## A table of minimum direct gaps for crystals of space group Amm2

We calculated the minimum direct gaps of 16 crystals of space group Amm2 with r2SCAN, using VASP. The table shows the results. Before these calculations, the structures were relaxed with a different method, PBE. The mean atomic mass in the table is not a calculated result but follows directly from the formula.

```
crystal	mean atomic mass (u)	minimum direct gap (eV)
ZnBe3O4	19.55	4.1
K4Li2AsP	34.52	1.4
CaTi2PbO6	43.90	2.9
Zn3CdO4	46.57	0.6
Ba3ZrTi2O9	49.53	3.0
Zn3CdS4	54.60	2.1
Hf3TiO8	59.28	3.3
HfGeO3	59.82	3.4
TiZnBi2O6	62.72	3.3
ZrHf3O8	62.89	5.0
CaZn3Se4	69.01	1.8
KHf2BiO6	70.11	4.3
LaNbPb2O6	74.22	3.3
Zn3CdSe4	78.05	1.4
In4AsP3	78.39	0.6
Zn3CdTe4	102.37	1.3
```

Going down the group in the series Zn3CdO4 0.6 eV, Zn3CdS4 2.1 eV, Zn3CdSe4 1.4 eV, Zn3CdTe4 1.3 eV does not change the minimum direct gap in a consistent way. The mean atomic mass does not follow the minimum direct gap in any clear way for these crystals. Grouping the crystals shows that the 10 which contain oxygen reach a mean minimum direct gap of 3.3 eV, against 1.4 eV for the others.

The results say nothing about whether each crystal can be made. Some of them have been described only on paper.